This table holds 12 crystals that contain indium. Each row gives the density and formation energy, calculated with PET-OMAD-S in UPET 0.3.1.

```json
[
  {"crystal": "Al3InP4 (P3m1)", "density (g/cm³)": 3.1, "formation energy (eV/atom)": -0.4551},
  {"crystal": "InSi (wurtzite)", "density (g/cm³)": 4.5, "formation energy (eV/atom)": 0.4788},
  {"crystal": "AlGa2In2As3P2 (Cm)", "density (g/cm³)": 4.8, "formation energy (eV/atom)": -0.2994},
  {"crystal": "In8AsP7 (Fmm2)", "density (g/cm³)": 4.9, "formation energy (eV/atom)": -0.2022},
  {"crystal": "Al2GaInN4 (I-4)", "density (g/cm³)": 5.2, "formation energy (eV/atom)": -0.8689},
  {"crystal": "AlIn3Sb3As (Amm2)", "density (g/cm³)": 5.4, "formation energy (eV/atom)": -0.0934},
  {"crystal": "GaInAs2 (P1)", "density (g/cm³)": 5.5, "formation energy (eV/atom)": -0.2429},
  {"crystal": "GaIn2Sb3 (I-4m2)", "density (g/cm³)": 5.7, "formation energy (eV/atom)": -0.0799},
  {"crystal": "GaInB2As4 (P4/mmm)", "density (g/cm³)": 6.2, "formation energy (eV/atom)": 0.7259},
  {"crystal": "Sc2GaIn2N5 (R3m)", "density (g/cm³)": 6.7, "formation energy (eV/atom)": -0.7785},
  {"crystal": "Y2ScAlGaIn3N8 (Cm)", "density (g/cm³)": 6.8, "formation energy (eV/atom)": -0.7632},
  {"crystal": "ScIn3N4 (Pm-3m)", "density (g/cm³)": 7.5, "formation energy (eV/atom)": -0.3599}
]
```

The density ranges from 3.1 g/cm³ for Al3InP4 to 7.5 g/cm³ for ScIn3N4. The formation energy neither rises nor falls in any clear way with the density here. Group the crystals. Those that contain scandium (3 of them) average 7.0 g/cm³ in density. The remaining ones average 5.0 g/cm³.